# Effective electron mass, volume per atom and minimum direct gap in a set of crystals that contain silicon

Calculations with rev-vdW-DF2 in CP2K 2026.2 provide the effective electron mass, volume per atom and minimum direct gap of 15 crystals that contain silicon, which are given in the table below.

| crystal | structure | electron mass (mₑ) | volume per atom (Å³) | minimum direct gap (eV) |
|---|---|---|---|---|
| SiO2 | Fd-3m | 1.091 | 17.302 | 6.720 |
| ZrSi5N8 | I-4 | 1.011 | 10.684 | 3.343 |
| SiS2 | Ibam | 0.915 | 24.169 | 2.927 |
| SiSe2 | C222_1 | 0.910 | 28.467 | 1.710 |
| HfSi5N8 | I-4 | 0.784 | 10.592 | 3.488 |
| Si2SnO6 | C2 | 0.551 | 13.768 | 3.434 |
| Li2SiO3 | Cmc2_1 | 0.544 | 9.963 | 5.445 |
| SiO2 | Cc | 0.530 | 14.498 | 5.430 |
| Si2GeO6 | C2 | 0.517 | 12.738 | 4.631 |
| SiS2 | I-42d | 0.447 | 21.500 | 3.002 |
| SiTe2 | I-42d | 0.415 | 33.430 | 1.309 |
| SiSnP2 | R3m | 0.310 | 26.169 | 1.244 |
| BaAlSiH | P3m1 | 0.296 | 21.031 | 1.184 |
| SiSnSe2S2 | P2/m | 0.254 | 23.047 | 0.699 |
| Si3Ge7 | R3m | 0.028 | 22.874 | 0.309 |

The effective electron mass ranges from 0.028 mₑ for Si3Ge7 to 1.091 mₑ for SiO2 (Fd-3m). In general, a larger effective electron mass goes together with a larger minimum direct gap. Not every pair follows this pattern. For ZrSi5N8 the effective electron mass is 1.011 mₑ and for Li2SiO3 it is 0.544 mₑ, so ZrSi5N8 has the larger effective electron mass, yet the minimum direct gap of ZrSi5N8, 3.343 eV, is smaller than the 5.445 eV of Li2SiO3.